**Results table: gap between filled and empty levels and defect formation energy of oxygen vacancies**

Calculated with LDA in Quantum ESPRESSO 7.5, the gap between filled and empty levels and defect formation energy of 9 oxygen vacancies are collected in the table below.

```
crystal	crystal structure	defect	gap between filled and empty levels (eV)	defect formation energy (eV)
Al2O3	C2/m	O vacancy (site 1 of 3), cell of 29 atoms	3.33	1.421
NaInW2O8	P2	O vacancy (site 3 of 4), cell of 23 atoms	1.55	4.534
MgZnO2	P3m1	O vacancy (next to 1 Mg and 3 Zn), +1.5% biaxial strain in the (0001) plane, cell of 35 atoms	2.02	4.895
Ba2Sr2RuMoO8	Amm2	O vacancy (site 5 of 5), cell of 27 atoms	0.12	5.297
Ga3PO7	R3m	O vacancy (1-fold site), cell of 32 atoms	2.53	5.432
ScZnGaO4	R3m	O vacancy (next to 3 Sc and 1 Zn), cell of 27 atoms	1.30	5.776
Ta3NbO10	Pm	O vacancy (site 3 of 10), cell of 27 atoms	0.00	6.352
Ba3SrTa2O9	P-3m1	O vacancy (6-fold site), cell of 29 atoms	0.12	6.706
LaYO3	P3m1	O vacancy (4-fold site), cell of 29 atoms	0.43	7.168
```

The highest defect formation energy in the table belongs to the O vacancy in LaYO3 (7.168 eV), the lowest to the O vacancy in Al2O3 (1.421 eV). Gap between filled and empty levels and defect formation energy tend to move in opposite directions here, with some exceptions. Compare the O vacancy in Ga3PO7 with the O vacancy in NaInW2O8. The gap between filled and empty levels of the O vacancy in Ga3PO7 is larger (2.53 eV against 1.55 eV), yet its defect formation energy (5.432 eV) is higher than that of the O vacancy in NaInW2O8 (4.534 eV).